Change in volume per atom and density of states near the Fermi level for a set of point defects in crystals that contain nitrogen

Listed below are the change in volume per atom and density of states near the Fermi level of 9 point defects in crystals that contain nitrogen. None of the values is taken from experiment: each was calculated with r2SCAN, with the unnamed plane-wave code used for the runs.

```json
[
  {"crystal": "MoN", "crystal structure": "WC type", "defect": "B-doped, cell of 36 atoms", "change in volume (%)": 0.43, "DOS within 0.4 eV of the Fermi level (states/eV per atom)": 0.509},
  {"crystal": "Ti2N", "crystal structure": "I4_1/amd", "defect": "25% C", "change in volume (%)": 1.48, "DOS within 0.4 eV of the Fermi level (states/eV per atom)": 0.469},
  {"crystal": "VWN2", "crystal structure": "Pmm2", "defect": "Nb-doped, cell of 32 atoms", "change in volume (%)": 1.61, "DOS within 0.4 eV of the Fermi level (states/eV per atom)": 0.445},
  {"crystal": "TiN", "crystal structure": "I4/mmm", "defect": "F-doped, +0.75% biaxial strain in the (001) plane, cell of 32 atoms", "change in volume (%)": 0.73, "DOS within 0.4 eV of the Fermi level (states/eV per atom)": 0.400},
  {"crystal": "HfNb3Mo2N6", "crystal structure": "P3m1", "defect": "W-doped, cell of 48 atoms", "change in volume (%)": 0.03, "DOS within 0.4 eV of the Fermi level (states/eV per atom)": 0.380},
  {"crystal": "HfN", "crystal structure": "rock salt", "defect": "Cl-doped, cell of 54 atoms", "change in volume (%)": 1.90, "DOS within 0.4 eV of the Fermi level (states/eV per atom)": 0.313},
  {"crystal": "ZrHfN2", "crystal structure": "C2/m", "defect": "25% C", "change in volume (%)": 2.07, "DOS within 0.4 eV of the Fermi level (states/eV per atom)": 0.269},
  {"crystal": "TaNbN2", "crystal structure": "P-6", "defect": "B-doped, cell of 36 atoms", "change in volume (%)": 0.85, "DOS within 0.4 eV of the Fermi level (states/eV per atom)": 0.118},
  {"crystal": "Y2Sc3N5", "crystal structure": "R-3m", "defect": "5% O", "change in volume (%)": -0.34, "DOS within 0.4 eV of the Fermi level (states/eV per atom)": 0.061}
]
```

The change in volume per atom ranges from −0.34 % for Y2Sc3N5 with 5% O to 2.07 % for ZrHfN2 with 25% C. If the crystals are sorted by change in volume per atom, the values of density of states near the Fermi level show no recognisable trend.